### Table of minimum direct gaps for crystals that contain aluminium

We calculated the minimum direct gaps of 10 crystals that contain aluminium. The method was LDA, and the program was GPAW 26.7.0. The results are in the table. We did not relax the structures here. That had been done earlier with r2SCAN+D3(BJ). We did not calculate the mean atomic mass. We read it off the chemical formula.

\begin{tabular}{lrr}
\hline
crystal & minimum direct gap (eV) & mean atomic mass (u) \\
\hline
AlB7N8 (P-6m2) & 2.612 & 13.4 \\
AlB3N4 (Pmm2) & 2.791 & 14.4 \\
AlHO2 (Cmc2\_1) & 5.408 & 15.0 \\
AlBN2 (Pmm2) & 2.438 & 16.5 \\
Al4PN3 (P-6m2) & 1.381 & 22.6 \\
AlBP2 (Pmm2) & 0.684 & 24.9 \\
AlPS4 (I222) & 2.481 & 31.0 \\
Al6Se5S (Cm) & 1.253 & 49.1 \\
Al8Te4Se3S (P3m1) & 0.965 & 62.2 \\
AlTe (C2/m) & 1.577 & 77.3 \\
\hline
\end{tabular}

We saw a tendency in the table. Where the minimum direct gap was larger, the mean atomic mass was mostly lower. AlTe went against this. Its minimum direct gap was larger than that of AlBP2 (1.577 eV against 0.684 eV). Yet its mean atomic mass was higher: 77.3 u against 24.9 u. The largest minimum direct gap belonged to AlHO2. It came to 5.408 eV. The smallest belonged to AlBP2, at 0.684 eV.